Below are the maximum atomic spin moment, lattice parameter a, density of states near the Fermi level and degree of spin polarisation near the Fermi level of 9 crystals of space group Fm-3m that contain oxygen. All values were calculated at the r2SCAN level with the unnamed plane-wave code.

```
crystal    max. spin moment of an atom (μB)   a (Å)  DOS within 0.2 eV of the Fermi level (states/eV per atom)  degree of spin polarisation (%)
Ba2ZrRuO6                               1.1  8.1953                                                       0.26                            100.0
KCa2OsO6                                0.4  8.3901                                                       0.35                             91.0
Ba2NaOsO6                               0.4  8.2780                                                       0.41                             92.4
Ba2FePbO6                               3.3  8.2154                                                       0.13                             68.1
Ba2NaRuO6                               0.5  8.2480                                                       0.42                             95.6
Ba2TaRuO6                               0.7  8.1080                                                       0.34                             99.8
Sr2WMoO6                                1.2  8.0056                                                       0.18                             49.4
La2TiFeO6                               3.6  7.8560                                                       0.24                             99.8
Sr2MnMoO6                               3.6  7.9272                                                       0.32                              9.1
```

At the upper end of the density of states near the Fermi level values is Ba2NaRuO6 with 0.42 states/eV per atom. At the lower end is Ba2FePbO6 with 0.13 states/eV per atom. There is a general tendency for the maximum atomic spin moment to be smaller in crystals whose density of states near the Fermi level is higher, with some departures. This does not hold for Sr2MnMoO6 and Sr2WMoO6. Although the density of states near the Fermi level of Sr2MnMoO6 is higher (0.32 states/eV per atom compared with 0.18 states/eV per atom), its maximum atomic spin moment is larger (3.6 μB compared with 1.2 μB).

As a caveat, the calculations do not demonstrate that all of these crystals can be produced. Some of them have so far been described only on paper.